### Density of states near the Fermi level and work function calculated for films that contain barium

The table below lists the density of states near the Fermi level and work function of 12 films that contain barium. All values were calculated with PBEsol in SIESTA.

```json
[
  {"crystal": "BaRh2As2(101)", "crystal structure": "I4/mmm", "film": "3.8 Å", "DOS within 0.2 eV of the Fermi level (states/eV per atom)": 1.2, "work function (eV)": 4.130},
  {"crystal": "BaZn2Sn2(100)", "crystal structure": "P4/nmm", "film": "9.5 Å", "DOS within 0.2 eV of the Fermi level (states/eV per atom)": 0.3, "work function (eV)": 3.275},
  {"crystal": "Ba2CuO3(010)", "crystal structure": "Immm", "film": "6.2 Å", "DOS within 0.2 eV of the Fermi level (states/eV per atom)": 0.4, "work function (eV)": 2.674},
  {"crystal": "BaSrRuO4(100)", "crystal structure": "I4mm", "film": "9.7 Å", "DOS within 0.2 eV of the Fermi level (states/eV per atom)": 0.7, "work function (eV)": 2.674},
  {"crystal": "BaSi2(11-20)", "crystal structure": "CdI2 type", "film": "8.2 Å", "DOS within 0.2 eV of the Fermi level (states/eV per atom)": 0.4, "work function (eV)": 2.921},
  {"crystal": "BaAl4(100)", "crystal structure": "I4/mmm", "film": "9.0 Å", "DOS within 0.2 eV of the Fermi level (states/eV per atom)": 0.5, "work function (eV)": 3.105},
  {"crystal": "BaTl2(11-20)", "crystal structure": "P6_3/mmc", "film": "7.9 Å", "DOS within 0.2 eV of the Fermi level (states/eV per atom)": 0.9, "work function (eV)": 2.930},
  {"crystal": "BaMn2P2(101)", "crystal structure": "–", "film": "7 Å, P at the surface", "DOS within 0.2 eV of the Fermi level (states/eV per atom)": 0.8, "work function (eV)": 3.760},
  {"crystal": "Ba2Mg(101)", "crystal structure": "I4/mcm", "film": "14.0 Å", "DOS within 0.2 eV of the Fermi level (states/eV per atom)": 1.2, "work function (eV)": 1.223},
  {"crystal": "Ba3LaAs2(100)", "crystal structure": "Immm", "film": "7.0 Å", "DOS within 0.2 eV of the Fermi level (states/eV per atom)": 0.8, "work function (eV)": 1.273},
  {"crystal": "Ba2LiOsO6(110)", "crystal structure": "Fm-3m", "film": "11.4 Å", "DOS within 0.2 eV of the Fermi level (states/eV per atom)": 0.5, "work function (eV)": 3.988},
  {"crystal": "BaCaSi2(001)", "crystal structure": "–", "film": "8 Å, Ba at the surface", "DOS within 0.2 eV of the Fermi level (states/eV per atom)": 0.5, "work function (eV)": 1.492}
]
```

No clear relation between work function and density of states near the Fermi level could be seen in this table. For BaSi2(11-20) and BaTl2(11-20), the work function was nearly equal, 2.921 eV against 2.930 eV, yet the density of states near the Fermi level differed clearly, 0.4 states/eV per atom against 0.9 states/eV per atom.